## Minimum direct gaps across crystals of space group Pnma

Here are 13 crystals of space group Pnma with their minimum direct gaps. These values come from r2SCAN calculations run in Quantum ESPRESSO. Before these calculations, the structures had been relaxed with a different method, PBEsol. The mean atomic mass column needs no calculation at all, since the formula fixes it.

```
crystal  minimum direct gap (eV)  mean atomic mass (u)
SrCaO2                     3.656                  39.9
Ca2Si                      0.406                  36.1
Rb2S                       2.586                  67.7
LiMgN                      2.885                  15.1
Sr2Si                      0.582                  67.8
YAlO3                      6.433                  32.8
CaH2                       4.301                  14.0
ZnSiO3                     4.510                  28.3
NaMgF3                     7.974                  20.9
TiO2                       3.884                  26.6
Ba5P4                      1.328                  90.1
SrSi2                      1.026                  47.9
BaSi2                      0.991                  64.5
```

As a rough rule, crystals with a larger minimum direct gap here tend to have a lower mean atomic mass, though not in every case. Compare Rb2S with Ca2Si. Although Rb2S has the larger minimum direct gap, 2.586 eV against 0.406 eV, its mean atomic mass of 67.7 u is higher than that of Ca2Si, 36.1 u. YAlO3 and LiMgN are also an exception. The minimum direct gap of YAlO3 (6.433 eV) is larger than that of LiMgN (2.885 eV), and still the mean atomic mass of YAlO3 (32.8 u) is higher than the 15.1 u of LiMgN.